Using HSE06@PBE in GPAW, we computed the band gaps of 7 crystals of space group P3_221. The table summarizes what came out. Keep in mind that the geometries come from an earlier relaxation with PBE. Unlike the other columns, the mean atomic mass needs no calculation, since the formula alone determines it.

| crystal | band gap (eV) | mean atomic mass (u) |
|---|---|---|
| CO2 | 8.47 | 15 |
| AlNO4 | 7.47 | 17 |
| SnO2 | 3.40 | 50 |
| InNO4 | 3.35 | 32 |
| GaNO4 | 5.50 | 25 |
| AlPO4 | 7.46 | 20 |
| SiO2 | 7.53 | 20 |

The band gap spans a range from 3.35 eV for InNO4 up to 8.47 eV for CO2. Sorting by mean atomic mass and by band gap gives broadly opposite orders, since crystals with a higher mean atomic mass tend to have a smaller band gap. SnO2 and InNO4 go against this tendency. The mean atomic mass of SnO2 (50 u) is higher than that of InNO4 (32 u), yet its band gap (3.40 eV) is larger than the band gap of InNO4 (3.35 eV). The series AlNO4 7.47 eV, GaNO4 5.50 eV, InNO4 3.35 eV replaces a single element by the next one down its group, and each replacement lowers the band gap.